## Calculated gap between filled and empty levels and maximum atomic spin moment, point defects in crystals that contain rubidium

Below: gap between filled and empty levels and maximum atomic spin moment for 8 point defects in crystals that contain rubidium, as calculated with r2SCAN in the unnamed code. The crystal structures had been relaxed with PBEsol before these calculations.

```
crystal        crystal structure                                                            defect  gap between filled and empty levels (eV)  max. spin moment of an atom (μB)
Rb4FeAgF8                   C2/m                        Rb vacancy (site 1 of 2), cell of 27 atoms                                      0.02                               4.0
RbLaS2                      R-3m                                      La vacancy, cell of 27 atoms                                      0.00                               0.3
RbBF4                       Cmcm                                        Zn-doped, cell of 36 atoms                                      1.06                               0.3
RbKAl2F8                    Cmmm                                        Ge-doped, cell of 24 atoms                                      0.78                               0.2
RbKAlAgF6                  F-43m                                       K vacancy, cell of 39 atoms                                      0.00                               0.2
CsRb3H4                    Pm-3m               H vacancy (next to 2 Cs and 4 Rb), cell of 31 atoms                                      0.36                               0.0
Cs3Rb3IBr2Cl3               Cmm2  Cl vacancy (next to 2 Br, 4 Cl, 4 Cs and 4 Rb), cell of 35 atoms                                      0.68                               0.0
Cs3RbI2Br2                  R-3m                                      Br vacancy, cell of 31 atoms                                      0.43                               0.0
```

In this table, knowing the maximum atomic spin moment of a crystal said little about its gap between filled and empty levels.